# Crystals that contain sulfur: calculated bulk modulus and band gap

I ran PBEsol calculations in SIESTA for 15 crystals that contain sulfur, and the table below gives the bulk modulus and band gap that came out of them. With PBEsol, calculated band gaps usually come out smaller than measured values.

| crystal | bulk modulus (GPa) | band gap (eV) |
|---|---|---|
| Zn2NiCuS8 (P-1) | 101 | 0.000 |
| ZnCuS4 (P2_1/c) | 92 | 0.000 |
| Cd3SnS4 (Pm-3m) | 78 | 0.000 |
| CaMgCuS3 (P-62m) | 63 | 0.000 |
| HfTiSn2S8 (C2/m) | 42 | 0.000 |
| ZnS (rock salt) | 101 | 0.000 |
| La4Se3S (Pm-3m) | 79 | 0.000 |
| InCd2CuS4 (I-42m) | 68 | 0.422 |
| Zn2Cd3TeS4 (I-4m2) | 64 | 0.472 |
| MgIn4HgS8 (F-43m) | 70 | 0.960 |
| ScGaCu2S4 (I-42m) | 83 | 1.067 |
| NaLi4Ag3S4 (P-43m) | 54 | 1.103 |
| HfTiS4 (I-4) | 14 | 1.505 |
| GeS2 (I-42d) | 21 | 2.072 |
| NaGaS2 (I4/mcm) | 37 | 2.402 |

The mean band gap is 0.118 eV for the 4 crystals that contain zinc and 0.866 eV for all the others. The bulk modulus tends to move opposite to the band gap, in the sense that crystals whose band gap is larger mostly have a lower bulk modulus. ScGaCu2S4 and HfTiSn2S8 go against the trend. With a band gap of 1.067 eV, ScGaCu2S4 lies above HfTiSn2S8 at 0.000 eV, while its bulk modulus is higher, at 83 GPa against 42 GPa.